## Computed band gap, mean nearest-neighbour distance, ionisation energy and surface energy for films that contain aluminium

The table below lists the band gap, mean nearest-neighbour distance, ionisation energy and surface energy of 11 films that contain aluminium, all calculated with r2SCAN in the unnamed code.

| crystal | crystal structure | film | band gap (eV) | mean nearest-neighbour distance (Å) | ionisation energy (eV) | surface energy (J/m²) |
|---|---|---|---|---|---|---|
| AlGaAsN(11-20) | P3m1 | 10.8 Å | 0.211 | 2.009 | 4.836 | 0.0 |
| AlGa2In2Sb5(11-20) | R3m | 4.5 Å | 1.374 | 2.665 | 5.109 | 0.4 |
| Al2Ga3InSb6(10-10) | P31m | 19.7 Å | 0.866 | 2.663 | 4.799 | 0.5 |
| AlIn4Sb3As2(11-20) | R3m | 6.8 Å | 0.528 | 2.666 | 5.000 | 0.5 |
| AlGaIn2P4(11-20) | P3m1 | 10.1 Å | 1.851 | 2.407 | 5.624 | 0.7 |
| AlGa3PN3(010) | Cm | 5.0 Å | 1.713 | 1.926 | 5.530 | 1.2 |
| ScAl2InO6(001) | P2_1/c | 10.3 Å | 2.405 | 1.847 | 7.011 | 1.2 |
| MgAlInO4(11-20) | R3m | 5.0 Å | 2.224 | 1.895 | 5.794 | 1.5 |
| Li3Al2GaO6(010) | C2/m | 8.5 Å | 4.114 | 1.881 | 6.294 | 2.2 |
| AlGa2N3(100) | Imm2 | 9.5 Å | 2.379 | 1.867 | 5.917 | 2.2 |
| GaAlN2(100) | P-4m2 | 11.0 Å | 2.452 | 1.876 | 5.786 | 2.3 |

In most cases, a crystal with a higher ionisation energy also showed a larger band gap. AlGa2N3(100) and GaAlN2(100) were one exception. Although AlGa2N3(100) had the higher ionisation energy (5.917 eV, against 5.786 eV for GaAlN2(100)), its band gap of 2.379 eV was smaller than the 2.452 eV of GaAlN2(100).